Listed below are the onset of strong absorption and minimum direct gap of 14 crystals of three elements. All values were calculated with PBEsol using GPAW.

```
crystal         structure  onset of absorption above 10 per μm (eV)  minimum direct gap (eV)
CsCdF3   cubic perovskite                                       5.5                     4.42
RbCdF3   cubic perovskite                                       5.3                     4.67
KCdF3    cubic perovskite                                       5.2                     4.76
LaLuO3               Pnma                                       4.5                     4.16
SiC2N4              Pn-3m                                       4.3                     4.23
Mg5ZnO6             P-6m2                                       4.3                     2.85
Mg3ZnS4             P-43m                                       3.9                     2.86
Ta2MoO8              Cmm2                                       2.5                     1.57
CuBSe2              I-42d                                       2.4                     1.36
TiSnCl6             Fm-3m                                       2.4                     1.46
ScCuS2              I-42d                                       1.9                     1.34
TiSnBr6             Fm-3m                                       1.9                     1.26
W3MoO12              I4mm                                       1.9                     0.32
CdGeP2              I-42d                                       1.7                     0.80
```

Where the onset of strong absorption is higher, the minimum direct gap is usually larger too. This does not hold for CsCdF3 and KCdF3. The onset of strong absorption of CsCdF3 is higher, 5.5 eV against 5.2 eV, while its minimum direct gap is smaller, 4.42 eV against 4.76 eV. The onset of strong absorption ranges from 1.7 eV for CdGeP2 to 5.5 eV for CsCdF3.